**Lattice parameter a and lattice parameter b calculated for crystals of space group Pm that contain silver**

For this part of the report, 10 crystals of space group Pm that contain silver were calculated with r2SCAN in GPAW, and their lattice parameter a and lattice parameter b are given in the table. The mean atomic mass followed from the formula and was therefore not one of the calculated results.

```
crystal      mean atomic mass (u)   a (Å)  b (Å)
InCuAg4Sn2                    106  5.8328  4.549
In3Ag3BiSb                    125  5.6890  4.477
In3Ag3Bi2                     136  5.6646  4.538
In3Ag3SnSb                    114  5.6594  4.537
AlAg                           67  5.6006  2.938
In3CuAg2Sn2                   108  5.4695  4.279
InCu3Ag2Sn2                    95  5.3522  4.195
Cu3Ag2PdSn2                    94  4.9299  4.512
InCu2Ag                        87  4.8693  4.448
Cu2AgSn                        88  4.8662  4.409
```

The largest lattice parameter a in the table was found for InCuAg4Sn2, at 5.8328 Å, while the smallest lattice parameter a was that of Cu2AgSn, at 4.8662 Å. When the crystals were compared, those with a higher mean atomic mass mostly also had a larger lattice parameter a. The trend was broken by Cu3Ag2PdSn2 and AlAg: although the mean atomic mass of Cu3Ag2PdSn2 (94 u) was higher than that of AlAg (67 u), its lattice parameter a (4.9299 Å) was smaller than that of AlAg (5.6006 Å). The mean lattice parameter a was 5.2200 Å for the 6 crystals that contain copper and 5.6534 Å for the remaining ones.